Minimum direct gaps of crystals of four elements: calculated values

The minimum direct gaps of 11 crystals of four elements have been calculated with LDA, using VASP. The results are collected in the following table. The structures used here had been relaxed beforehand with PBE+D3(BJ). The mean atomic mass is included for reference and follows from the formula rather than from the calculations.

\begin{tabular}{lrr}
\hline
crystal & minimum direct gap (eV) & mean atomic mass (u) \\
\hline
Mg2ZrGeO6 (Pmm2) & 2.75 & 30.85 \\
Sr2ZrGeO6 (Pmm2) & 2.28 & 43.51 \\
ZnCdP2S6 (C2) & 2.22 & 43.21 \\
Li3AgAuCl5 (Imm2) & 1.65 & 50.29 \\
Li3AgAuBr5 (Imm2) & 1.47 & 72.52 \\
Mo4Te2Se5S (P3m1) & 1.08 & 88.83 \\
SrBiS2F (P4/nmm) & 0.75 & 75.94 \\
Ta2PtP3F3 (Cm) & 0.65 & 78.54 \\
CuBiAsCl (R3m) & 0.58 & 95.72 \\
LiAuIBr (P3m1) & 0.50 & 102.68 \\
InBi3Te3Se3 (R3m) & 0.45 & 136.15 \\
\hline
\end{tabular}

A tendency is seen for the minimum direct gap to fall as the mean atomic mass rises: a higher mean atomic mass mostly goes with a smaller minimum direct gap. Against the trend, a higher mean atomic mass is found for Sr2ZrGeO6 than for ZnCdP2S6 (43.51 u and 43.21 u), whereas the minimum direct gap of Sr2ZrGeO6 is larger: 2.28 eV, compared with 2.22 eV. For Mg2ZrGeO6 a minimum direct gap of 2.75 eV was obtained, the largest in the set, and for InBi3Te3Se3 one of 0.45 eV, the smallest. For the 3 entries that contain bismuth, the mean minimum direct gap comes to 0.59 eV. The other entries give a mean of 1.57 eV.